The densities of states near the Fermi level of crystals that contain antimony from calculation

Calculations with VASP 6.6.1 at the LAK level supply the densities of states near the Fermi level of the 17 crystals that contain antimony assembled in the table. All crystals were first relaxed at the r2SCAN level, and these structures were then used throughout. Mean atomic masses are included for reference and follow from the formulas rather than from any calculation.

```json
[
  {"crystal": "PdPtSbI", "structure": "P3m1", "DOS within 0.2 eV of the Fermi level (states/eV per atom)": 0.42, "mean atomic mass (u)": 137.54},
  {"crystal": "In3Ag3BiSb", "structure": "Pm", "DOS within 0.2 eV of the Fermi level (states/eV per atom)": 0.40, "mean atomic mass (u)": 124.85},
  {"crystal": "In3Ag3PbSb", "structure": "Pm", "DOS within 0.2 eV of the Fermi level (states/eV per atom)": 0.38, "mean atomic mass (u)": 124.63},
  {"crystal": "Ba2AuSbSe4", "structure": "Pmmm", "DOS within 0.2 eV of the Fermi level (states/eV per atom)": 0.21, "mean atomic mass (u)": 113.66},
  {"crystal": "Cd6Sb3As", "structure": "R-3m", "DOS within 0.2 eV of the Fermi level (states/eV per atom)": 0.26, "mean atomic mass (u)": 111.47},
  {"crystal": "GaIn3Ag3Sb", "structure": "Pm", "DOS within 0.2 eV of the Fermi level (states/eV per atom)": 0.32, "mean atomic mass (u)": 107.44},
  {"crystal": "In3Sb2N", "structure": "P3m1", "DOS within 0.2 eV of the Fermi level (states/eV per atom)": 0.20, "mean atomic mass (u)": 100.33},
  {"crystal": "Zn2CdSb2", "structure": "P-3m1", "DOS within 0.2 eV of the Fermi level (states/eV per atom)": 0.22, "mean atomic mass (u)": 97.34},
  {"crystal": "Ni3Sn2Sb2", "structure": "C2/m", "DOS within 0.2 eV of the Fermi level (states/eV per atom)": 0.37, "mean atomic mass (u)": 93.86},
  {"crystal": "AlIn3Sb3N", "structure": "P3m1", "DOS within 0.2 eV of the Fermi level (states/eV per atom)": 0.13, "mean atomic mass (u)": 93.84},
  {"crystal": "CoSb", "structure": "NiAs type", "DOS within 0.2 eV of the Fermi level (states/eV per atom)": 0.61, "mean atomic mass (u)": 90.35},
  {"crystal": "Cu2Sb", "structure": "P4/nmm", "DOS within 0.2 eV of the Fermi level (states/eV per atom)": 0.26, "mean atomic mass (u)": 82.95},
  {"crystal": "InBSbAs", "structure": "Pmm2", "DOS within 0.2 eV of the Fermi level (states/eV per atom)": 0.39, "mean atomic mass (u)": 80.58},
  {"crystal": "Ba2TaSbO6", "structure": "P4/mmm", "DOS within 0.2 eV of the Fermi level (states/eV per atom)": 0.11, "mean atomic mass (u)": 67.34},
  {"crystal": "TaSbS5", "structure": "I4mm", "DOS within 0.2 eV of the Fermi level (states/eV per atom)": 0.44, "mean atomic mass (u)": 66.14},
  {"crystal": "AlBSbN", "structure": "R3m", "DOS within 0.2 eV of the Fermi level (states/eV per atom)": 0.14, "mean atomic mass (u)": 43.39},
  {"crystal": "RbV2SbO6", "structure": "I-42m", "DOS within 0.2 eV of the Fermi level (states/eV per atom)": 0.36, "mean atomic mass (u)": 40.51}
]
```

At one end of the range of densities of states near the Fermi level stands CoSb with 0.61 states/eV per atom, at the other Ba2TaSbO6 with 0.11 states/eV per atom. No consistent connection between the density of states near the Fermi level and the mean atomic mass emerges from these data. For the 3 crystals that contain nitrogen, the mean density of states near the Fermi level comes to 0.16 states/eV per atom, and for the remaining crystals to 0.34 states/eV per atom.